## Results for crystals of space group Cmmm: formation energy and volume per atom

The following table holds formation energy and volume per atom of 15 crystals of space group Cmmm, as computed with PBEsol in VASP 6.6.1. The mean atomic mass is not a calculated result. It follows directly from the formula.

\begin{tabular}{lrrr}
\hline
crystal & formation energy (eV/atom) & volume per atom (Å³) & mean atomic mass (u) \\
\hline
Ta5Mo & -0.05 & 17.236 & 167 \\
Na2YTe2F & -1.65 & 27.842 & 68 \\
MnMo & 0.12 & 13.214 & 75 \\
MgCdF4 & -2.83 & 13.106 & 35 \\
WSiO4 & -2.33 & 9.382 & 46 \\
Cu5AgPt2 & -0.08 & 12.989 & 102 \\
Hf3VN4 & -1.76 & 10.748 & 80 \\
LaCo3Ni2 & -0.08 & 13.739 & 72 \\
Pb4TeSe3 & -0.49 & 29.646 & 149 \\
VRe3 & 0.03 & 14.215 & 152 \\
CaZn2Cu3 & -0.18 & 15.395 & 60 \\
Al6NiPt2Ru3 & -0.84 & 13.275 & 76 \\
BaCa2Ti3O9 & -3.21 & 11.789 & 34 \\
RuPbSe4 & 0.08 & 25.373 & 104 \\
SrCaCu4Si4 & -0.42 & 16.346 & 49 \\
\hline
\end{tabular}

The formation energy and the mean atomic mass tend to rise together here: a higher formation energy usually comes with a higher mean atomic mass. MnMo and Pb4TeSe3 do not fit the tendency. With the higher formation energy (0.12 eV/atom against -0.49 eV/atom), MnMo still has the lower mean atomic mass (75 u against 149 u). The formation energy is highest for MnMo (0.12 eV/atom) and lowest for BaCa2Ti3O9 (-3.21 eV/atom).